The maximum gap near the Fermi level, maximum atomic spin moment, change in volume per atom and distance to the site's neighbours of bismuth-doped crystals

This table covers 7 bismuth-doped crystals. Their maximum gap near the Fermi level, maximum atomic spin moment, change in volume per atom and distance to the site's neighbours were obtained from calculations with r2SCAN in the unnamed plane-wave code.

| crystal | crystal structure | defect | max. gap near the Fermi level (eV) | max. spin moment of an atom (μB) | change in volume (%) | mean distance to neighbours (Å) |
|---|---|---|---|---|---|---|
| CaF2 | fluorite | Bi-doped, cell of 24 atoms | 5.9 | 0.32 | 4.26 | 2.51 |
| SiO2 | I-42d | Bi-doped, cell of 48 atoms | 4.2 | 0.17 | 2.89 | 2.10 |
| HfO2 | P4_2/nmc | Bi-doped, cell of 48 atoms | 3.6 | 0.15 | 1.52 | 2.17 |
| Zr2HfTiO8 | I-4 | Bi-doped, cell of 48 atoms | 2.3 | 0.14 | 1.48 | 2.17 |
| SnSiO4 | I-4 | Bi-doped, cell of 30 atoms | 2.0 | 0.17 | 6.45 | 2.09 |
| MgSe | zinc blende | Bi-doped, cell of 54 atoms | 1.8 | 0.33 | 1.37 | 2.81 |
| TiO2 | I4_1/amd | Bi-doped, cell of 30 atoms | 1.4 | 0.15 | 4.83 | 2.15 |

- On the whole, the distance to the site's neighbours falls as the change in volume per atom rises, though the trend admits exceptions.
- Take Bi-doped CaF2 and Bi-doped HfO2. The change in volume per atom of Bi-doped CaF2 is larger, 4.26 % against 1.52 %, but its distance to the site's neighbours, 2.51 Å, is larger than that of Bi-doped HfO2, 2.17 Å.
- The distance to the site's neighbours is largest for Bi-doped MgSe, with 2.81 Å, and smallest for Bi-doped SnSiO4, with 2.09 Å.